The table below gives the volume per atom and density of 10 crystals with the zinc-blende structure, as calculated with PBEsol in VASP 6.6.1. The mean atomic mass is listed for reference. It follows from the formula and is not a result of the calculations.

```
crystal	volume per atom (Å³)	mean atomic mass (u)	density (g/cm³)
BBi	20.28	110	9.00
NbP	21.13	62	4.87
LaMg	46.79	82	2.90
TiH	9.89	24	4.10
InGe	28.67	94	5.43
MoSe	21.79	87	6.67
InP	25.40	73	4.77
WSe	21.90	131	9.96
SrO	21.38	52	4.02
HfB	17.47	95	9.00
```

The largest volume per atom in the table is found for LaMg (46.79 Å³), and the smallest for TiH (9.89 Å³). No clear tendency is found when the volume per atom is compared with the density in this set. The density follows from the mean atomic mass in u divided by the volume per atom in Å³, times 1.6605 to convert to g/cm³.